The table below lists defect formation energy and gap between filled and empty levels for 12 oxygen vacancies, calculated with PBE in Quantum ESPRESSO.

| crystal | crystal structure | defect | defect formation energy (eV) | gap between filled and empty levels (eV) |
|---|---|---|---|---|
| SiO2 | C2/c | O vacancy (site 3 of 5), cell of 23 atoms | 6.045 | 4.372 |
| GeSnO4 | Pmn2_1 | O vacancy (next to 2 Ge and 1 Sn), cell of 23 atoms | 3.950 | 0.738 |
| In6PtGe2O9 | Fm-3m | O vacancy (14-fold site), cell of 35 atoms | 3.786 | 0.000 |
| GaInCdO4 | Imma | O vacancy (next to 1 Cd, 1 Ga and 2 In), cell of 27 atoms | 3.308 | 0.403 |
| ZrHf2TiO8 | Cmm2 | O vacancy (site 2 of 4), cell of 23 atoms | 6.246 | 0.045 |
| Zr2SiGeO8 | I-4 | O vacancy (next to 1 Si), cell of 23 atoms | 5.594 | 1.959 |
| MgZnO2 | P3m1 | O vacancy (next to 1 Mg and 3 Zn), cell of 31 atoms | 4.244 | 1.498 |
| WO3 | P4/nmm | O vacancy (next to 1 W), cell of 31 atoms | 0.991 | 0.000 |
| WMoO6 | P4mm | O vacancy (next to 1 W), cell of 31 atoms | 3.139 | 0.000 |
| Mg5ZnO6 | C2/m | O vacancy (next to 5 Mg and 1 Zn), cell of 35 atoms | 5.819 | 2.679 |
| Y2O3 | P-3m1 | O vacancy (4-fold site), +1% biaxial strain in the (0001) plane, cell of 29 atoms | 6.413 | 1.053 |
| Ga3InO6 | Cm | O vacancy (site 4 of 6), cell of 29 atoms | 4.056 | 0.779 |

In most pairs of crystals, the one with the larger gap between filled and empty levels also has the higher defect formation energy. An exception: the O vacancy in MgZnO2 has a gap between filled and empty levels of 1.498 eV against 0.045 eV for the O vacancy in ZrHf2TiO8, so the larger value, but a defect formation energy of 4.244 eV against 6.246 eV, which is lower. The same deviation appears for the O vacancy in Mg5ZnO6 and the O vacancy in Y2O3. With 2.679 eV against 1.053 eV, the gap between filled and empty levels of the O vacancy in Mg5ZnO6 is larger. Its defect formation energy, 5.819 eV, is nevertheless lower than that of the O vacancy in Y2O3, 6.413 eV. The defects are neutral. Their energies are for atoms exchanged with the pure elements.